We calculate the product of resistivity and mean free path and Fermi velocity of 10 crystals of two elements with r2SCAN, using the unnamed plane-wave code, and collect the results in the table below.

| crystal | resistivity × mean free path (×10⁻¹⁶ Ω m²) | mean Fermi velocity (×10⁵ m/s) |
|---|---|---|
| Ta3W (P4/mmm) | 5.4 | 5.8 |
| ZrRu3 (Cu3Au type) | 5.4 | 5.1 |
| Nb2W (I4/mmm) | 5.8 | 5.4 |
| WMo3 (Immm) | 7.0 | 7.4 |
| TiRh3 (Cu3Au type) | 7.2 | 4.4 |
| AlRu3 (Immm) | 7.8 | 3.3 |
| AgPd (P4/mmm) | 9.7 | 7.9 |
| Au3Pd (Cu3Au type) | 9.9 | 9.3 |
| ZrAl (Cmcm) | 13.5 | 4.6 |
| TaGa3 (I4/mmm) | 43.8 | 3.9 |

The Fermi velocity is highest for Au3Pd, at 9.3 ×10⁵ m/s, and lowest for AlRu3, at 3.3 ×10⁵ m/s. In this table the product of resistivity and mean free path does not follow the Fermi velocity in any clear way.